Table of minimum direct gaps for crystals that contain tin

For 14 crystals that contain tin, we calculated the minimum direct gaps with r2SCAN+D3(BJ), using VASP 6.6.1. The results are collected in the table. The structures used here come from an earlier relaxation with PBE+D3(BJ), not with the method of the present calculations. Unlike the other columns, the mean atomic mass comes straight from the formula and not from the calculations.

```
crystal,structure,minimum direct gap (eV),mean atomic mass (u)
GeSn2Se4S2,Cm,0.7,77
SnS2,CdI2 type,2.2,61
MgSn5O6,P4mm,1.8,59
SnS2,Fd-3m,1.5,61
MgSn2O3,Cmc2_1,1.9,52
CdSnO2,Cm,1.3,66
SnS2,P6_3mc,1.7,61
GeSnSe3S,Cm,0.7,77
GeSn3Se8,P-3m1,0.6,88
CdSn3O4,P4mm,1.4,67
SiSnS4,P2/m,1.5,46
ZnCdSn2O4,P4mm,1.5,60
Sn2SeS3,Pmc2_1,1.1,69
MgSnO2,P4mm,2.4,44
```

In most cases, the crystals whose minimum direct gap is larger are those whose mean atomic mass is lower. SnS2 (CdI2 type) and SiSnS4 go against this tendency. The minimum direct gap is 2.2 eV for SnS2 (CdI2 type) and 1.5 eV for SiSnS4, so it is larger for SnS2 (CdI2 type), but the mean atomic mass of SnS2 (CdI2 type) is higher: 61 u compared with 46 u.